# Calculated elastic constant C13 and lattice parameter c of crystals of space group R-3m that contain selenium

The table lists the elastic constant C13 and lattice parameter c of 13 crystals of space group R-3m that contain selenium, as calculated with PBEsol in GPAW 26.7.0.

| crystal | C13 (GPa) | c (Å) |
|---|---|---|
| CdPbSe2 | 49.5 | 20.2242 |
| Ge2SeS | 47.2 | 18.8443 |
| MgPbSe2 | 44.2 | 20.2988 |
| MgZnSe2 | 43.1 | 18.5840 |
| SnPbSe2 | 42.9 | 20.8570 |
| LaTlSe2 | 30.0 | 22.5108 |
| CsScSe2 | 25.5 | 24.4383 |
| RbBiSe2 | 24.0 | 23.7921 |
| CsYSe2 | 23.9 | 24.6814 |
| RbInSe2 | 23.8 | 23.4951 |
| CsLaSe2 | 22.4 | 24.6775 |
| NaTlSe2 | 21.8 | 20.9989 |
| K4TeSe | 11.3 | 27.1186 |

At the top of the range in elastic constant C13 stands CdPbSe2 with 49.5 GPa. At the bottom stands K4TeSe with 11.3 GPa. Crystals with a larger lattice parameter c mostly have a lower elastic constant C13. One exception is given by CsScSe2 and NaTlSe2, with values of lattice parameter c of 24.4383 Å and 20.9989 Å and values of elastic constant C13 of 25.5 GPa and 21.8 GPa. Here the crystal with the larger lattice parameter c, CsScSe2, has the higher elastic constant C13. The mean elastic constant C13 is 45.5 GPa for the 3 crystals that contain lead and 27.3 GPa for all others.